The following table contains basal-plane Drude plasma energy, c-axis product of resistivity and mean free path and c-axis phonon-limited resistivity at 300 K for 10 crystals of space group P-3m1. The values were calculated with the unnamed code at the PBEsol level.

| crystal | basal-plane Drude plasma energy (eV) | c-axis product of resistivity and mean free path (×10⁻¹⁶ Ω m²) | c-axis phonon-limited resistivity at 300 K (μΩ cm) |
|---|---|---|---|
| Hf2TiN3 | 7.314 | 8.550 | 17.07 |
| IrRu | 8.409 | 5.772 | 9.25 |
| Hf2TiSi3 | 2.341 | 33.080 | 16.36 |
| Al3NiRu2 | 5.213 | 17.211 | 4.20 |
| HfTi2C3 | 3.512 | 21.696 | 12.99 |
| Zr2TaC3 | 5.028 | 12.434 | 17.38 |
| HfTi2CN2 | 6.481 | 12.201 | 22.11 |
| In2CuAg | 8.738 | 8.851 | 10.88 |
| TiNbC2 | 4.883 | 16.238 | 50.35 |
| Y3Mg2In | 2.625 | 21.265 | 59.14 |

The highest basal-plane Drude plasma energy in the table is found for In2CuAg (8.738 eV), the lowest for Hf2TiSi3 (2.341 eV). The basal-plane Drude plasma energy is mostly lower where the c-axis product of resistivity and mean free path is larger. Against this trend, the basal-plane Drude plasma energy of Al3NiRu2 (5.213 eV) is higher than that of Zr2TaC3 (5.028 eV), even though the c-axis product of resistivity and mean free path of Al3NiRu2 (17.211 ×10⁻¹⁶ Ω m²) is larger than that of Zr2TaC3 (12.434 ×10⁻¹⁶ Ω m²).